Calculated ionisation energy and minimum direct gap for films that contain aluminium

For 20 films that contain aluminium, the table gives the ionisation energy and minimum direct gap as calculated with PBE0@PBE in GPAW 26.7.0. The structures come from an earlier relaxation with PBE.

```
crystal	crystal structure	film	ionisation energy (eV)	minimum direct gap (eV)
AlPO4(100)	I-4	7.6 Å	10.2	6.253
TaAlO4(010)	Pbcn	17.1 Å	8.6	5.891
Al2O3(0001)	R-3c	6.6 Å	8.6	7.344
AlH3(11-20)	R-3c	11.2 Å	7.7	3.888
AlB2N3(100)	I-4m2	8.2 Å	6.9	3.649
AlGaIn2N4(11-20)	P3m1	6.7 Å	6.6	2.588
AlN(110)	zinc blende	4.7 Å	6.5	4.077
Al2GaB3P3N3(10-10)	P31m	4.8 Å	6.3	3.139
AlGaInP3(11-20)	P3m1	6.0 Å	6.3	2.138
Al2BN3(100)	Cmc2_1	8.9 Å	6.1	4.601
AlGa4As5(010)	Cm	4.1 Å	6.1	3.107
AlIn2AsP2(11-20)	P3m1	6.2 Å	6.1	2.160
AlIn2As2P(010)	Cm	8.4 Å	5.9	2.549
AlGa2P2N(100)	Imm2	5.5 Å	5.9	1.786
Al4InN5(10-10)	–	14 Å, In at the surface	5.9	2.429
AlGa2As3(010)	Imm2	12.2 Å	5.8	2.559
Al2CS(11-20)	R3m	3.5 Å	5.8	3.365
AlIn2As3(100)	I-4m2	6.4 Å	5.7	2.159
InAlSb2(11-20)	R3m	4.5 Å	5.6	2.567
GaAlSb2(11-20)	P3m1	8.8 Å	5.5	2.457
```

Crystals with a larger minimum direct gap mostly have a higher ionisation energy as well. Al2CS(11-20) and AlGaInP3(11-20) break the tendency. The minimum direct gap is larger for Al2CS(11-20) (3.365 eV, against 2.138 eV), while the ionisation energy is lower for Al2CS(11-20) (5.8 eV, against 6.3 eV). Splitting the table, we find a mean minimum direct gap of 6.496 eV among the 3 crystals that contain oxygen and 2.895 eV among the remaining ones. The minimum direct gap ranges from 1.786 eV for AlGa2P2N(100) to 7.344 eV for Al2O3(0001).